Here we list 10 films that contain sulfur together with their minimum direct gap, electron affinity and ionisation energy. The values are results of HSE06 calculations that we run in VASP. A relaxation with PBE provides the crystal structures for these calculations.

<table>
<tr><th>crystal</th><th>crystal structure</th><th>film</th><th>minimum direct gap (eV)</th><th>electron affinity (eV)</th><th>ionisation energy (eV)</th></tr>
<tr><td>Na2S(010)</td><td>Pnma</td><td>8.6 Å</td><td>2.765</td><td>1.855</td><td>4.620</td></tr>
<tr><td>KYS2(11-20)</td><td>R-3m</td><td>6.1 Å</td><td>2.849</td><td>2.035</td><td>4.885</td></tr>
<tr><td>Ba2S3(110)</td><td>I4_1md</td><td>4.3 Å</td><td>2.790</td><td>2.141</td><td>4.885</td></tr>
<tr><td>Mg5Te2S3(100)</td><td>I-4m2</td><td>8.6 Å</td><td>2.969</td><td>3.024</td><td>5.993</td></tr>
<tr><td>Mg2TeS(010)</td><td>Cm</td><td>8.7 Å</td><td>3.198</td><td>3.048</td><td>6.246</td></tr>
<tr><td>Zn2SeS(11-20)</td><td>P3m1</td><td>7.9 Å</td><td>3.413</td><td>3.267</td><td>6.681</td></tr>
<tr><td>ScCuS2(11-20)</td><td>P3m1</td><td>3.8 Å</td><td>2.805</td><td>3.272</td><td>6.046</td></tr>
<tr><td>ScAgS2(11-20)</td><td>R3m</td><td>7.5 Å</td><td>2.925</td><td>3.496</td><td>6.421</td></tr>
<tr><td>CdZnS2(10-10)</td><td>P6_3mc</td><td>10.4 Å</td><td>2.212</td><td>4.045</td><td>6.257</td></tr>
<tr><td>CdS(110)</td><td>zinc blende</td><td>16.7 Å</td><td>2.358</td><td>4.270</td><td>6.628</td></tr>
</table>

The ionisation energy ranges from 4.620 eV for Na2S(010) to 6.681 eV for Zn2SeS(11-20). The table shows a tendency for ionisation energy and electron affinity to rise together. Compare Zn2SeS(11-20) with CdZnS2(10-10): Zn2SeS(11-20) has the higher ionisation energy, 6.681 eV against 6.257 eV, while its electron affinity of 3.267 eV is smaller than the 4.045 eV of CdZnS2(10-10). Zn2SeS(11-20) and CdS(110) show that a similar ionisation energy (6.681 eV and 6.628 eV) can go with clearly different electron affinities (3.267 eV and 4.270 eV).